Calculations with PBEsol in the unnamed code provided the change in volume per atom and density of states near the Fermi level for the 11 point defects in crystals that contain aluminium in the following table.

```
crystal      crystal structure                      defect  change in volume (%)  DOS within 0.4 eV of the Fermi level (states/eV per atom)
Al2Cu                   I4/mcm                    6.25% Nb                   2.0                                                      0.373
Al5NiCu2Ag2                 Cm  Sn-doped, cell of 30 atoms                   2.0                                                      0.249
MnAlCo2                Heusler                      25% Ni                   1.6                                                      0.514
V2AlC                 P6_3/mmc   B-doped, cell of 32 atoms                   0.6                                                      0.533
Al6Ni3PtRu2             P4/mmm  Ag-doped, cell of 48 atoms                   0.6                                                      0.395
Sr2AlGa3Au4               C222  Ag-doped, cell of 30 atoms                   0.2                                                      0.437
Sr3NbAl2O9               P-3m1                    11.1% La                  -0.1                                                      0.311
Mn6AlCuC2               P4/mmm  Li-doped, cell of 40 atoms                  -0.2                                                      0.842
TiAl4Mo                   Amm2  Si-doped, cell of 36 atoms                  -0.4                                                      0.605
ThAl2              cubic Laves  Zn-doped, cell of 24 atoms                  -0.4                                                      0.843
AlPt3                   I4/mcm  Ni-doped, cell of 32 atoms                  -0.9                                                      0.571
```

A mean change in volume per atom of 1.3 % holds for the 3 crystals that contain copper, against 0.1 % for all others. Where the density of states near the Fermi level is higher, the change in volume per atom is in most cases smaller. For MnAlCo2 with 25% Ni and Sr3NbAl2O9 with 11.1% La, the tendency is reversed. Although MnAlCo2 with 25% Ni has the higher density of states near the Fermi level (0.514 states/eV per atom against 0.311 states/eV per atom), its change in volume per atom of 1.6 % is larger than that of Sr3NbAl2O9 with 11.1% La, -0.1 %. Li-doped Mn6AlCuC2 and Ni-doped AlPt3 also depart from the tendency. The density of states near the Fermi level of Li-doped Mn6AlCuC2 is higher (0.842 states/eV per atom versus 0.571 states/eV per atom), but its change in volume per atom of -0.2 % is larger than the -0.9 % of Ni-doped AlPt3.